# Results for films with (11-20) faces: mean nearest-neighbour distance, work function and surface energy

The table below lists the mean nearest-neighbour distance, work function and surface energy of 12 films with (11-20) faces, calculated with LDA in CP2K.

| crystal | crystal structure | film | mean nearest-neighbour distance (Å) | work function (eV) | surface energy (J/m²) |
|---|---|---|---|---|---|
| NiS(11-20) | R3m | 4.7 Å | 2.1676 | 5.123 | 1.1 |
| NiTeSe(11-20) | P3m1 | 5.6 Å | 2.3464 | 5.038 | 0.9 |
| NiTe2(11-20) | CdI2 type | 9.6 Å | 2.4670 | 4.870 | 0.8 |
| CoSi2(11-20) | CdI2 type | 5.6 Å | 2.2043 | 4.853 | 1.8 |
| NiTe(11-20) | NiAs type | 6.0 Å | 2.5008 | 4.787 | 0.8 |
| NiGe(11-20) | R-3m | 5.6 Å | 2.3291 | 4.519 | 1.1 |
| AlNi(11-20) | R-3m | 6.8 Å | 2.3954 | 4.409 | 2.1 |
| Al2In(11-20) | CdI2 type | 4.5 Å | 2.8855 | 4.359 | 0.8 |
| Al(11-20) | hcp | 7.1 Å | 2.7490 | 4.181 | 1.2 |
| LaHg2(11-20) | P6/mmm | 5.0 Å | 3.1044 | 4.054 | 1.1 |
| La2Ni2I(11-20) | P-6m2 | 6.1 Å | 2.7287 | 3.330 | 1.1 |
| Y(11-20) | hcp | 9.0 Å | 3.3744 | 3.231 | 1.2 |

Sorting the table by mean nearest-neighbour distance shows the work function generally decreasing, with some exceptions. Compare NiTe2(11-20) with NiGe(11-20): the former has the larger mean nearest-neighbour distance, at 2.4670 Å against 2.3291 Å, but its work function of 4.870 eV is larger than the 4.519 eV of NiGe(11-20). For Al(11-20), the mean nearest-neighbour distance is 2.7490 Å and the work function 4.181 eV. For La2Ni2I(11-20), the figures are 2.7287 Å and 3.330 eV, so a similar mean nearest-neighbour distance comes with a clearly different work function.